**Electron affinity, ionisation energy and minimum direct gap of single layers that contain tellurium**

For 12 single layers that contain tellurium I calculated the electron affinity, ionisation energy and minimum direct gap with r2SCAN, using VASP. The results are in the table below.

\begin{tabular}{lrrr}
\hline
crystal & electron affinity (eV) & ionisation energy (eV) & minimum direct gap (eV) \\
\hline
Al3TeSeS & 3.75 & 5.885 & 2.1 \\
In3TeSeS & 4.17 & 6.040 & 2.0 \\
GaInTe2 & 3.79 & 5.588 & 1.7 \\
HfTe2I2 & 4.12 & 5.506 & 1.4 \\
Pb3BiSb5Te12 & 4.28 & 5.331 & 1.3 \\
BaIn2Te4 & 5.06 & 5.984 & 1.1 \\
Ge3BiSb5Te12 & 4.16 & 5.073 & 1.0 \\
Sn3BiSb5Te12 & 4.22 & 5.032 & 0.9 \\
Sc4Te3Se3 & 4.93 & 5.742 & 0.8 \\
PtSnTe4 & 4.80 & 5.013 & 0.7 \\
Hf3Te2Se3S & 4.74 & 5.136 & 0.5 \\
Ga2Te3 & 4.36 & 4.801 & 0.5 \\
\hline
\end{tabular}

As a rule, the larger the electron affinity, the smaller the minimum direct gap, although the trend is not strict. One exception is BaIn2Te4: its electron affinity is larger than that of Ga2Te3 (5.06 eV against 4.36 eV), yet its minimum direct gap is larger (1.1 eV against 0.5 eV). A further case is In3TeSeS compared with HfTe2I2. Its electron affinity is larger (4.17 eV versus 4.12 eV), and still the minimum direct gap comes out larger for In3TeSeS, at 2.0 eV against 1.4 eV for HfTe2I2. In3TeSeS and Ge3BiSb5Te12 have nearly the same electron affinity (4.17 eV and 4.16 eV), but clearly different minimum direct gaps (2.0 eV and 1.0 eV). Electron affinity ranges from 3.75 eV for Al3TeSeS up to 5.06 eV for BaIn2Te4.